**Maximum atomic spin moment and substitution energy for a set of point defects in crystals that contain magnesium: calculated values**

Calculations with PBEsol in VASP 6.6.1 were carried out for 7 point defects in crystals that contain magnesium. The table gives the resulting maximum atomic spin moment and substitution energy.

| crystal | crystal structure | defect | max. spin moment of an atom (μB) | substitution energy (eV) |
|---|---|---|---|---|
| MgMn4O6 | P-1 | Fe-doped, cell of 33 atoms | 4.16 | 0.852 |
| MgAuPd6 | P4/mmm | Fe-doped, cell of 32 atoms | 3.23 | 0.154 |
| Y2MgS4 | spinel | Ti-doped, cell of 28 atoms | 0.70 | 2.291 |
| CeMgPd | P-62m | Cu-doped, cell of 27 atoms | 0.62 | 1.449 |
| MgO | rock salt | P-doped, cell of 32 atoms | 0.29 | 9.639 |
| MgHgS2 | Cm | Au-doped, cell of 32 atoms | 0.23 | 3.830 |
| MgCu2SiS4 | Pmn2_1 | Sb-doped, cell of 32 atoms | 0.13 | 2.586 |

There is a general tendency for the substitution energy to be lower in crystals with a larger maximum atomic spin moment. One departure from the trend concerns P-doped MgO and Sb-doped MgCu2SiS4. With a maximum atomic spin moment of 0.29 μB, P-doped MgO lies above Sb-doped MgCu2SiS4 at 0.13 μB, but its substitution energy, 9.639 eV, is higher than that of Sb-doped MgCu2SiS4, 2.586 eV. Of the crystals in the table, P-doped MgO has the highest substitution energy at 9.639 eV, and Fe-doped MgAuPd6 the lowest at 0.154 eV.

Only neutral defects are considered, and the energies refer to exchange of atoms with the pure elements.